For 9 films that contain niobium I computed the density of states near the Fermi level and work function with PBE in GPAW, and the results are collected in the table below. These calculations start from structures that had already been relaxed with PBEsol.

\begin{tabular}{lrrrr}
\hline
crystal & crystal structure & film & DOS within 0.2 eV of the Fermi level (states/eV per atom) & work function (eV) \\
\hline
Hf3Ti2Nb4(100) & – & 7 Å, Nb at the surface & 1.513 & 4.526 \\
TiNbMo2(010) & Imm2 & 8.8 Å & 1.085 & 4.425 \\
Nb2Ag(001) & – & 10 Å, Ag at the surface & 1.029 & 4.422 \\
Nb3Cd2(001) & – & 8 Å, Cd at the surface & 0.917 & 4.108 \\
TaNbC2(11-20) & P-6m2 & 7.4 Å & 0.525 & 4.048 \\
TiNbSi4(001) & – & 8 Å, Nb at the surface & 0.771 & 3.979 \\
TiNbGe2(010) & Cmmm & 9.4 Å & 0.684 & 3.746 \\
TiNb3C4(110) & – & 13 Å, Ti at the surface & 0.394 & 3.593 \\
TaNbC(11-20) & – & 9 Å, Ta at the surface & 0.588 & 3.516 \\
\hline
\end{tabular}

On the whole, a higher density of states near the Fermi level goes along with a larger work function in this set. This does not hold for TiNbGe2(010) and TaNbC2(11-20): the density of states near the Fermi level of TiNbGe2(010) is higher (0.684 states/eV per atom compared with 0.525 states/eV per atom), but its work function is smaller, 3.746 eV against 4.048 eV.

The work function is largest for Hf3Ti2Nb4(100), at 4.526 eV, and smallest for TaNbC(11-20), at 3.516 eV. Averaged over the 3 entries that contain carbon, the work function is 3.719 eV, while the remaining crystals average 4.201 eV.